Effective electron mass, effective hole mass and reflectance at 589 nm across crystals of two elements

I ran r2SCAN calculations in VASP 6.6.1 for 12 crystals of two elements, and the table collects their effective electron mass, effective hole mass and reflectance at 589 nm.

| crystal | structure | electron mass (mₑ) | hole mass (mₑ) | reflectance at 589 nm (%) |
|---|---|---|---|---|
| GaN | zinc blende | 0.171 | 0.38 | 19 |
| ZnO | zinc blende | 0.177 | 0.50 | 13 |
| In2S3 | Cc | 0.236 | 0.81 | 21 |
| Mg2Si | antifluorite | 0.248 | 0.26 | 44 |
| SiC | zinc blende | 0.289 | 0.48 | 20 |
| MgSe | rock salt | 0.302 | 0.40 | 19 |
| BP | zinc blende | 0.302 | 0.27 | 27 |
| AlAs | wurtzite | 0.309 | 0.33 | 28 |
| MgO | rock salt | 0.366 | 0.90 | 7 |
| BeS | P4_2/mnm | 0.462 | 0.63 | 16 |
| CaF2 | fluorite | 0.562 | 1.98 | 4 |
| TiO2 | Pbca | 1.359 | 1.50 | 21 |

Reflectance at 589 nm ranges from 4 % for CaF2 up to 44 % for Mg2Si. I see a general tendency for a higher reflectance at 589 nm to go with a smaller effective hole mass. One exception is TiO2: its reflectance at 589 nm is higher than that of ZnO (21 % against 13 %), yet its effective hole mass is larger (1.50 mₑ against 0.50 mₑ).